**Calculated change in volume per atom and density of states near the Fermi level for point defects in crystals that contain aluminium**

The table below lists the change in volume per atom and density of states near the Fermi level of 13 point defects in crystals that contain aluminium, all calculated with PBEsol in VASP.

| crystal | crystal structure | defect | change in volume (%) | DOS within 0.4 eV of the Fermi level (states/eV per atom) |
|---|---|---|---|---|
| SrAl4 | I4/mmm | Na-doped, cell of 25 atoms | -0.75 | 0.287 |
| Al3CoCu | P3m1 | Ni-doped, cell of 30 atoms | -0.54 | 0.345 |
| Ti3Al8Mo | Imm2 | Zn-doped, cell of 24 atoms | -0.45 | 0.565 |
| Nb2AlC | P6_3/mmc | N-doped, cell of 32 atoms | -0.28 | 0.364 |
| Ti2AlN | P6_3/mmc | Zn-doped, cell of 32 atoms | -0.04 | 0.450 |
| TiAl6Mo | P4/mmm | Sc-doped, −1.2% biaxial strain in the (001) plane, cell of 32 atoms | 0.76 | 0.339 |
| NbAl2Co | P4/mmm | 12.5% Hf | 0.84 | 0.767 |
| TaAl3 | I4/mmm | 11.1% Zr | 1.07 | 0.206 |
| ZrAl3 | I4/mmm | 4.17% Hg | 1.12 | 0.272 |
| ScAl2 | cubic Laves | Y-doped, cell of 24 atoms | 1.49 | 0.552 |
| Zr2AlC | P6_3/mmc | P-doped, cell of 32 atoms | 2.03 | 0.420 |
| Hf3AlN | Cmcm | Cl-doped, cell of 30 atoms | 2.29 | 0.478 |
| AlMoB | Cmcm | Pb-doped, cell of 30 atoms | 2.65 | 0.253 |

Among these crystals, TaAl3 with 11.1% Zr has the lowest density of states near the Fermi level, 0.206 states/eV per atom, while NbAl2Co with 12.5% Hf has the highest density of states near the Fermi level, 0.767 states/eV per atom. Knowing the density of states near the Fermi level of a crystal in this table tells you little about its change in volume per atom.